### Calculated minimum optical phonon frequency, volume per atom and shear modulus for crystals that contain gallium

The following 12 crystals that contain gallium were calculated with SevenNet-l3i5 in SevenNet, and the table reports their minimum optical phonon frequency, volume per atom and shear modulus.

| crystal | structure | min. optical phonon at Γ (cm⁻¹) | volume per atom (Å³) | shear modulus (GPa) |
|---|---|---|---|---|
| Al5GaWO12 | P1 | 153.80 | 9.54 | 90.36 |
| YAlGa2N4 | P-42m | 147.45 | 13.17 | 51.85 |
| Mn3GaCo3Sn | P4mm | 99.42 | 12.49 | 74.30 |
| AlGa3In2N6 | Cm | 91.61 | 12.91 | 75.81 |
| LuGa2InO6 | Cm | 81.71 | 12.45 | 55.94 |
| GaCu2Bi | P-6m2 | 81.56 | 18.98 | 11.14 |
| GaCu6Ge | Pmm2 | 80.41 | 12.66 | 25.33 |
| BaGa2Si2O8 | P-3 | 75.04 | 15.72 | 31.37 |
| AlGaSbP | R3m | 71.80 | 25.38 | 26.45 |
| Al3GaIn4S12 | R3 | 54.72 | 20.26 | 23.61 |
| AlGaIn2S5O | Cm | 41.74 | 19.98 | 21.03 |
| Ga7As5N2 | R3m | 28.47 | 20.03 | 23.57 |

The shear modulus is highest for Al5GaWO12 and lowest for GaCu2Bi, with values of 90.36 GPa and 11.14 GPa respectively. In general, the minimum optical phonon frequency rises with the shear modulus, though not in every case. A case that does not fit is the comparison of AlGaSbP (shear modulus 26.45 GPa, minimum optical phonon frequency 71.80 cm⁻¹) with GaCu2Bi (shear modulus 11.14 GPa, minimum optical phonon frequency 81.56 cm⁻¹), where the higher shear modulus is accompanied by a lower minimum optical phonon frequency.

Not every crystal considered here is necessarily one that can be made, and calculations of this kind do not settle the question. Some exist only on paper.